This page gathers work function, surface energy and mean nearest-neighbour distance for 11 films with (111) faces. None of these numbers are measured. They come from PBE calculations run in VASP 6.6.1.

```json
[
  {"crystal": "Au(111)", "crystal structure": "fcc", "film": "7.1 Å", "work function (eV)": 5.181, "surface energy (J/m²)": 0.69, "mean nearest-neighbour distance (Å)": 2.94},
  {"crystal": "Rh(111)", "crystal structure": "fcc", "film": "10.9 Å", "work function (eV)": 5.162, "surface energy (J/m²)": 2.05, "mean nearest-neighbour distance (Å)": 2.68},
  {"crystal": "Cu3Pt(111)", "crystal structure": "Cu3Au type", "film": "6.5 Å", "work function (eV)": 5.086, "surface energy (J/m²)": 1.37, "mean nearest-neighbour distance (Å)": 2.60},
  {"crystal": "Ir2P(111)", "crystal structure": "antifluorite", "film": "9.7 Å", "work function (eV)": 4.951, "surface energy (J/m²)": 1.82, "mean nearest-neighbour distance (Å)": 2.40},
  {"crystal": "ScPt3(111)", "crystal structure": "Cu3Au type", "film": "9.2 Å", "work function (eV)": 4.861, "surface energy (J/m²)": 1.77, "mean nearest-neighbour distance (Å)": 2.78},
  {"crystal": "NiAg3(111)", "crystal structure": "Cu3Au type", "film": "4.6 Å", "work function (eV)": 4.694, "surface energy (J/m²)": 0.89, "mean nearest-neighbour distance (Å)": 2.66},
  {"crystal": "Ag3Pd(111)", "crystal structure": "Cu3Au type", "film": "9.4 Å", "work function (eV)": 4.581, "surface energy (J/m²)": 0.86, "mean nearest-neighbour distance (Å)": 2.84},
  {"crystal": "HfRh3(111)", "crystal structure": "Cu3Au type", "film": "4.5 Å", "work function (eV)": 4.552, "surface energy (J/m²)": 2.07, "mean nearest-neighbour distance (Å)": 2.65},
  {"crystal": "Mo(111)", "crystal structure": "bcc", "film": "5.4 Å", "work function (eV)": 3.980, "surface energy (J/m²)": 3.07, "mean nearest-neighbour distance (Å)": 2.52},
  {"crystal": "Fe(111)", "crystal structure": "bcc", "film": "8.2 Å", "work function (eV)": 3.847, "surface energy (J/m²)": 2.72, "mean nearest-neighbour distance (Å)": 2.39},
  {"crystal": "MgIn3(111)", "crystal structure": "Cu3Au type", "film": "10.7 Å", "work function (eV)": 3.836, "surface energy (J/m²)": 0.32, "mean nearest-neighbour distance (Å)": 3.21}
]
```

Among these crystals, Mo(111) has the highest surface energy (3.07 J/m²) and MgIn3(111) the lowest (0.32 J/m²). Crystals with a higher surface energy tend to have a smaller mean nearest-neighbour distance, though not in every case. The tendency does not hold for Rh(111) and Cu3Pt(111). The surface energy of Rh(111) is 2.05 J/m² and that of Cu3Pt(111) is 1.37 J/m², but the mean nearest-neighbour distance of Rh(111) (2.68 Å) is larger than that of Cu3Pt(111) (2.60 Å).